Mean nearest-neighbour distance, density and formation energy of crystals that contain aluminium

Here we collect the mean nearest-neighbour distance, density and formation energy of 12 crystals that contain aluminium. Every value was calculated with PET-MAD-S 1.6, using UPET 0.3.1.

| crystal | mean nearest-neighbour distance (Å) | density (g/cm³) | formation energy (eV/atom) |
|---|---|---|---|
| AlIn2Sb3 (P-3m1) | 2.94 | 6.5 | -0.02 |
| Nb2AlCu (Pmmm) | 2.74 | 7.4 | -0.12 |
| Al2Ga3In3Sb8 (Cm) | 2.70 | 5.2 | -0.23 |
| TiAlAgRu (I-4m2) | 2.65 | 7.8 | -0.31 |
| Al2CuAg (Imm2) | 2.63 | 6.2 | -0.04 |
| NbAl6W2 (C222) | 2.63 | 7.4 | -0.10 |
| AlIn2As3 (Cmc2_1) | 2.54 | 5.0 | -0.44 |
| AlGa2InS6 (R3) | 2.40 | 4.2 | -0.81 |
| GaAlP2 (R3m) | 2.37 | 3.2 | -0.63 |
| Al3Ga2P4N (Imm2) | 2.20 | 3.3 | -0.61 |
| Al7InN8 (Cmmm) | 1.99 | 4.9 | -1.21 |
| Al5GaN6 (P3m1) | 1.90 | 3.8 | -1.48 |

No crystal here goes above the density of TiAlAgRu, which is 7.8 g/cm³, or below that of GaAlP2, which is 3.2 g/cm³. If you sort the crystals by density, the mean nearest-neighbour distance generally climbs along with it, if not at every single step. Not all crystals follow this pattern. The density is higher for TiAlAgRu (7.8 g/cm³) than for AlIn2Sb3 (6.5 g/cm³), whereas the mean nearest-neighbour distance of TiAlAgRu (2.65 Å) is smaller than that of AlIn2Sb3 (2.94 Å). NbAl6W2 and Al2Ga3In3Sb8 also go against the trend: NbAl6W2 has the higher density (7.4 g/cm³ against 5.2 g/cm³), yet its mean nearest-neighbour distance of 2.63 Å is smaller than the 2.70 Å of Al2Ga3In3Sb8. On average, the density is 3.9 g/cm³ for the 5 crystals that contain gallium and 6.5 g/cm³ for the rest.

Not all of these crystals are known to be makeable. Calculations like these cannot show that, and some of the crystals exist only on paper.